Calculated formation energy, band gap on the k-point mesh, volume per atom and maximum atomic spin moment of crystals of three elements

The following table gives calculated values for 18 crystals of three elements: the formation energy, band gap on the k-point mesh, volume per atom and maximum atomic spin moment, obtained with PBE+U in VASP 6.6.1. A gap below 0.1 eV counts as zero.

```
crystal     structure  formation energy (eV/atom)  gap on the k-point mesh (eV)  volume per atom (Å³)  max. spin moment of an atom (μB)
KCr7O12           R-3                       -2.10                           0.0                 10.32                               3.0
Rb3Cr2F9     P6_3/mmc                       -3.10                           4.0                 17.49                               2.9
Ni2As2O7         C2/m                       -1.54                           2.6                 12.05                               1.8
Gd2Fe17C3        R-3m                       -0.07                           0.0                 12.27                               7.0
Rb3Co2F7         Fmm2                       -2.70                           3.1                 16.37                               2.8
Sr3Ni10O17       C2/m                       -1.43                           0.0                 11.50                               2.0
MnAs2F12        I-42d                       -2.56                           3.9                 15.32                               4.7
MnTl4O4           P-1                       -1.05                           0.5                 20.34                               4.5
CoPb2F6          Cmce                       -2.54                           2.9                 16.44                               2.8
V2CdO5           Pmmn                       -2.21                           2.0                 13.26                               1.0
TiCo2O5          Cmcm                       -2.04                           1.1                 10.35                               0.0
Gd2MgPd2       P4/mbm                       -0.72                           0.0                 23.19                               7.0
V2Zn2O7          C2/c                       -2.17                           2.6                 14.08                               0.0
LaGd3B24       P4/mmm                       -0.45                           0.0                  9.99                               6.9
VPb2O4       P4_2/mbc                       -1.92                           1.5                 16.67                               1.1
MnGa2O4        spinel                       -2.22                           1.7                 11.29                               4.6
Ni3TeO6            R3                       -1.40                           1.9                 10.74                               1.8
GdCo2Sn4         Pnma                       -0.28                           0.0                 20.16                               6.9
```

The band gap on the k-point mesh mostly runs against the formation energy: crystals with a higher formation energy generally show a smaller band gap on the k-point mesh. The trend does not hold for Ni3TeO6 and KCr7O12. Although Ni3TeO6 has the higher formation energy, -1.40 eV/atom compared with -2.10 eV/atom, its band gap on the k-point mesh of 1.9 eV is larger than that of KCr7O12, 0.0 eV. The comparison of Ni2As2O7 with MnGa2O4 shows the same kind of departure. Although Ni2As2O7 has a higher formation energy than MnGa2O4 (-1.54 eV/atom versus -2.22 eV/atom), its band gap on the k-point mesh is larger, 2.6 eV as opposed to 1.7 eV.